## A survey of maximum atomic spin moment and density of states near the Fermi level in point defects in crystals that contain iron

The table below lists the maximum atomic spin moment and density of states near the Fermi level of 17 point defects in crystals that contain iron, all calculated with PBE in SIESTA 5.4.2. These calculations start from structures previously relaxed with PBEsol.

| crystal | crystal structure | defect | max. spin moment of an atom (μB) | DOS within 0.4 eV of the Fermi level (states/eV per atom) |
|---|---|---|---|---|
| NbFeB | P-62m | B vacancy (6-fold site), cell of 26 atoms | 0.5 | 0.50 |
| Li2Fe2AsP | P4mm | Co-doped, cell of 24 atoms | 0.6 | 0.45 |
| FeSb3 | Im-3 | Sn-doped, cell of 32 atoms | 1.0 | 0.70 |
| FeNiB2 | Amm2 | B vacancy (site 2 of 2), cell of 23 atoms | 1.5 | 0.48 |
| FeNiP | P-62m | 16.7% As | 1.5 | 0.65 |
| Fe2NiB3 | Cmcm | 12.5% Mn | 1.5 | 0.56 |
| Fe2CoNi | P4/mmm | 25% Au | 2.6 | 0.88 |
| Fe3PdN | Pm-3m | 12.5% O | 2.6 | 0.83 |
| MnFeCo3Ni3 | P4mm | 8.33% Ir | 2.7 | 1.10 |
| FeNi2 | I4/mmm | 20% Co | 2.7 | 0.94 |
| Fe3Co | Pmma | 25% Ni | 2.7 | 0.74 |
| Fe2Ni9Pt | P4/mmm | 5.56% Cu | 2.8 | 1.00 |
| Fe4N | Pm-3m | 25% O | 2.9 | 0.91 |
| MnFe3Ni12 | P4/mmm | 8.33% Co | 3.1 | 0.84 |
| MnFe2Ni9 | P4/mmm | 5.56% Au | 3.3 | 0.72 |
| Sc2FeSO3 | P-6m2 | Sb-doped, cell of 28 atoms | 3.6 | 0.25 |
| AlFe2O4 | spinel | Pb-doped, cell of 28 atoms | 3.8 | 0.47 |

The maximum atomic spin moment spans a range from 0.5 μB for the B vacancy in NbFeB to 3.8 μB for Pb-doped AlFe2O4. No clear connection between the density of states near the Fermi level and the maximum atomic spin moment emerges from these data. A useful split is between the 3 crystals that contain boron and the others. The mean maximum atomic spin moment is 1.2 μB for the former and 2.6 μB for the latter.